Listed below are 19 crystals that contain aluminium with their mean nearest-neighbour distance and formation energy. These are calculated values, obtained with r2SCAN in VASP.

```json
[
  {"crystal": "AlCuIr (C2/m)", "mean nearest-neighbour distance (Å)": 2.503, "formation energy (eV/atom)": -0.4224},
  {"crystal": "AlCu (CsCl type)", "mean nearest-neighbour distance (Å)": 2.560, "formation energy (eV/atom)": -0.1742},
  {"crystal": "Al3In3WO12 (R3)", "mean nearest-neighbour distance (Å)": 1.915, "formation energy (eV/atom)": -2.4357},
  {"crystal": "LaScAl4 (Pmma)", "mean nearest-neighbour distance (Å)": 2.871, "formation energy (eV/atom)": -0.5018},
  {"crystal": "Al3P2N (Imm2)", "mean nearest-neighbour distance (Å)": 2.065, "formation energy (eV/atom)": -0.8787},
  {"crystal": "Nb2AlN (P6_3/mmc)", "mean nearest-neighbour distance (Å)": 2.355, "formation energy (eV/atom)": -0.8527},
  {"crystal": "AlPbP (P3m1)", "mean nearest-neighbour distance (Å)": 2.493, "formation energy (eV/atom)": -0.2713},
  {"crystal": "Y2Sc5AlN8 (C222)", "mean nearest-neighbour distance (Å)": 2.235, "formation energy (eV/atom)": -1.9307},
  {"crystal": "ScAl2GaP4 (P4/mmm)", "mean nearest-neighbour distance (Å)": 2.521, "formation energy (eV/atom)": -0.5537},
  {"crystal": "Al4AgAu3O8 (Imm2)", "mean nearest-neighbour distance (Å)": 1.961, "formation energy (eV/atom)": -2.1672},
  {"crystal": "AlGa2InP4 (Cm)", "mean nearest-neighbour distance (Å)": 2.383, "formation energy (eV/atom)": -0.5070},
  {"crystal": "LaSc2AlO6 (P4/mmm)", "mean nearest-neighbour distance (Å)": 2.166, "formation energy (eV/atom)": -2.7160},
  {"crystal": "Al2Ga4PN5 (P3m1)", "mean nearest-neighbour distance (Å)": 1.957, "formation energy (eV/atom)": -0.7251},
  {"crystal": "Al3As2P (P3m1)", "mean nearest-neighbour distance (Å)": 2.412, "formation energy (eV/atom)": -0.6633},
  {"crystal": "AlIn2As2P (Imm2)", "mean nearest-neighbour distance (Å)": 2.480, "formation energy (eV/atom)": -0.4685},
  {"crystal": "Nb3Al8 (C2/m)", "mean nearest-neighbour distance (Å)": 2.709, "formation energy (eV/atom)": -0.3930},
  {"crystal": "Li2AlRh (F-43m)", "mean nearest-neighbour distance (Å)": 2.582, "formation energy (eV/atom)": -0.4878},
  {"crystal": "Al5GaIn2As8 (Imm2)", "mean nearest-neighbour distance (Å)": 2.475, "formation energy (eV/atom)": -0.5318},
  {"crystal": "AlIn2Sb3 (C222)", "mean nearest-neighbour distance (Å)": 2.739, "formation energy (eV/atom)": -0.2434}
]
```

The formation energy ranges from -2.7160 eV/atom for LaSc2AlO6 to -0.1742 eV/atom for AlCu. Crystals with a higher formation energy tend, on the whole, to have a larger mean nearest-neighbour distance as well. This does not hold for AlPbP and LaScAl4. The formation energy of AlPbP is higher, at -0.2713 eV/atom against -0.5018 eV/atom, but its mean nearest-neighbour distance is smaller, at 2.493 Å against 2.871 Å. Another exception is Al2Ga4PN5, whose formation energy of -0.7251 eV/atom is higher than that of Y2Sc5AlN8 (-1.9307 eV/atom), while its mean nearest-neighbour distance (1.957 Å) is nonetheless smaller than the value for Y2Sc5AlN8 (2.235 Å). The mean formation energy is -2.4396 eV/atom for the 3 crystals that contain oxygen, against -0.6003 eV/atom for the rest.